## Summary of change in volume per atom, maximum atomic spin moment, maximum gap near the Fermi level and distance to the site's neighbours for niobium-doped crystals

The following table summarises change in volume per atom, maximum atomic spin moment, maximum gap near the Fermi level and distance to the site's neighbours for 12 niobium-doped crystals. The values were computed in the unnamed plane-wave code at the HSE06 level.

| crystal | crystal structure | defect | change in volume (%) | max. spin moment of an atom (μB) | max. gap near the Fermi level (eV) | mean distance to neighbours (Å) |
|---|---|---|---|---|---|---|
| GeTe | R3m | Nb-doped, cell of 54 atoms | -0.62 | 2.13 | 0.7 | 2.94 |
| ZnGeAs2 | I-42d | Nb-doped, cell of 40 atoms | 0.72 | 0.69 | 1.2 | 2.50 |
| BaTiS4 | C2/c | Nb-doped, cell of 48 atoms | 0.43 | 0.56 | 1.3 | 2.49 |
| InP | wurtzite | Nb-doped, cell of 36 atoms | -0.29 | 1.24 | 1.0 | 2.49 |
| Cu2ZnSnSe4 | I-42m | Nb-doped, cell of 40 atoms | -0.34 | 0.74 | 0.8 | 2.48 |
| ZnS | P6_3mc | Nb-doped, cell of 32 atoms | 1.50 | 1.67 | 1.3 | 2.45 |
| CdGeP2 | I-42d | Nb-doped, cell of 32 atoms | 1.00 | 0.60 | 0.8 | 2.41 |
| Cu2ZnSnS4 | I-42m | Nb-doped, cell of 32 atoms | -0.63 | 0.67 | 0.8 | 2.36 |
| Y2O3 | C2/m | Nb-doped, cell of 30 atoms | -1.47 | 1.14 | 3.3 | 2.30 |
| Al2O3 | R-3c | Nb-doped, cell of 70 atoms | 2.03 | 1.12 | 4.3 | 2.09 |
| Ba2SnO4 | I4/mmm | Nb-doped, cell of 35 atoms | 0.07 | 0.54 | 3.4 | 2.06 |
| SiC | P6_3mc | Nb-doped, cell of 32 atoms | 2.68 | 0.43 | 2.4 | 2.04 |

On the whole, the maximum gap near the Fermi level is smaller where the distance to the site's neighbours is larger, although the tendency is not strict. One departure from this is found for Nb-doped BaTiS4 compared with Nb-doped Cu2ZnSnS4. The distance to the site's neighbours is larger for Nb-doped BaTiS4 (2.49 Å against 2.36 Å), but the maximum gap near the Fermi level is larger (1.3 eV against 0.8 eV).

A mean maximum gap near the Fermi level of 3.7 eV is obtained for the 3 crystals that contain oxygen, compared with 1.1 eV for the rest. The largest maximum gap near the Fermi level in the table is found for Nb-doped Al2O3 (4.3 eV), the smallest for Nb-doped GeTe (0.7 eV).